For 16 crystals of space group I-4m2, effective electron mass and minimum direct gap were calculated with PBEsol in VASP 6.6.1 and are tabulated below.

| crystal | electron mass (mₑ) | minimum direct gap (eV) |
|---|---|---|
| Cd5Te4Se | 0.05 | 0.526 |
| Ga3As2P | 0.05 | 0.831 |
| Al2InSb3 | 0.05 | 0.768 |
| AlGa4As4P | 0.06 | 0.902 |
| Al5In2Sb7 | 0.06 | 0.830 |
| Cd3Se2S | 0.07 | 0.607 |
| Zn5Te3Se2 | 0.08 | 0.963 |
| Al2AgAsSe2 | 0.13 | 0.783 |
| MgZn4O5 | 0.18 | 0.994 |
| Mg7Se2S5 | 0.24 | 2.844 |
| In2H2C | 0.25 | 1.071 |
| Mg5TeS4 | 0.26 | 1.880 |
| Si2C3 | 0.36 | 1.433 |
| ZrTiO4 | 0.73 | 2.517 |
| ZrHfC2O8 | 1.64 | 4.648 |
| HfSiO4 | 1.65 | 4.059 |

The 4 crystals that contain oxygen have a mean effective electron mass of 1.05 mₑ, the others one of 0.14 mₑ. Crystals whose effective electron mass is larger tend to have a larger minimum direct gap as well. Compared with Ga3As2P, Cd3Se2S has a larger effective electron mass (0.07 mₑ, 0.05 mₑ) and still a smaller minimum direct gap (0.607 eV, 0.831 eV).